Listed below are 8 crystals of space group Pmma with their phonon-limited resistivity at 300 K and volume per atom, all calculated with PBEsol in the unnamed code.

```
crystal  resistivity from phonons at 300 K (μΩ cm)  volume per atom (Å³)
TiIn                                          36.3                 18.62
TiAl                                          30.9                 15.77
PtMo                                          21.1                 14.88
IrW                                           10.4                 14.71
IrMo                                          10.1                 14.52
Li2ZnAl                                        7.3                 14.63
AlCu                                           6.5                 12.96
ZnCu                                           3.6                 12.31
```

Values of volume per atom range from 12.31 Å³ for ZnCu up to 18.62 Å³ for TiIn. Sorting by phonon-limited resistivity at 300 K shows a tendency: the higher the phonon-limited resistivity at 300 K, the larger the volume per atom, with some departures. IrMo and Li2ZnAl run against this tendency: IrMo has the higher phonon-limited resistivity at 300 K of the two (10.1 μΩ cm against 7.3 μΩ cm), yet its volume per atom is smaller (14.52 Å³ against 14.63 Å³).